Calculations with vdW-DF-C09, run in SIESTA, supplied the band gap, shear modulus and formation energy of the 8 crystals that contain lead collected in the table below. One column stands apart: the mean atomic mass is read off the formula, not obtained from the calculations.

| crystal | structure | band gap (eV) | shear modulus (GPa) | mean atomic mass (u) | formation energy (eV/atom) |
|---|---|---|---|---|---|
| BaPbO3 | cubic perovskite | 0.0 | 67.5 | 78.51 | -2.005 |
| GePb3C2 | Imm2 | 0.0 | 27.6 | 119.71 | 1.177 |
| PdPb2 | I4/mmm | 0.0 | 12.9 | 173.61 | -0.142 |
| Ba3Al2Pb2 | Immm | 0.0 | 18.9 | 125.76 | -0.537 |
| Ag2PbS2 | P-3m1 | 0.3 | 20.6 | 97.41 | -0.370 |
| SnPbO2 | P4/nmm | 0.5 | 17.7 | 89.48 | -1.295 |
| Sr2PbO4 | I4/mmm | 1.1 | 54.2 | 63.78 | -2.212 |
| PbTiO3 | cubic perovskite | 1.6 | 104.6 | 60.61 | -2.603 |

The highest shear modulus in the table belongs to PbTiO3, at 104.6 GPa, while PdPb2 sits at the other end with 12.9 GPa. The shear modulus and the mean atomic mass tend to pull in opposite directions: where the shear modulus is higher, the mean atomic mass is usually lower. GePb3C2 and SnPbO2 go against the tendency: GePb3C2 has the higher shear modulus of the two (27.6 GPa against 17.7 GPa), while its mean atomic mass is higher (119.71 u against 89.48 u). The 4 crystals in the table that contain oxygen have a mean shear modulus of 61.0 GPa, compared with 20.0 GPa for the rest.